**Computed values of volume per atom and shear modulus for crystals that contain ruthenium**

The following values of volume per atom and shear modulus were computed for 12 crystals that contain ruthenium. All calculations were performed with HSE06 in the unnamed code.

| crystal | volume per atom (Å³) | shear modulus (GPa) |
|---|---|---|
| VRu3 (Cu3Au type) | 13.2 | 166.8 |
| RuO2 (rutile) | 10.2 | 125.0 |
| NbRuMo2 (F-43m) | 15.4 | 115.1 |
| Ta2AlRu3 (P4/mmm) | 14.8 | 109.6 |
| TaRuGe (P-6m2) | 15.1 | 100.8 |
| Al2Ru (Cmcm) | 13.7 | 99.0 |
| Al2Ru (Pnma) | 13.7 | 93.0 |
| FeCoRuGe (F-43m) | 12.6 | 86.9 |
| RuGe2 (I4/mcm) | 15.3 | 86.2 |
| Ga2Ru (P4/mmm) | 16.7 | 76.0 |
| RuSn2 (I4/mcm) | 19.3 | 74.8 |
| In2Ru (P4/mmm) | 20.9 | 63.3 |

At one end of the range lies VRu3, whose shear modulus of 166.8 GPa is the highest in the table. At the other end lies In2Ru, with 63.3 GPa. Crystals with a higher shear modulus are generally found to have a smaller volume per atom, although the trend is not followed in every case. If NbRuMo2 is compared with FeCoRuGe, the tendency is seen to be reversed. The shear modulus of NbRuMo2 (115.1 GPa) is higher than that of FeCoRuGe (86.9 GPa), whereas its volume per atom (15.4 Å³) is larger than that of FeCoRuGe (12.6 Å³).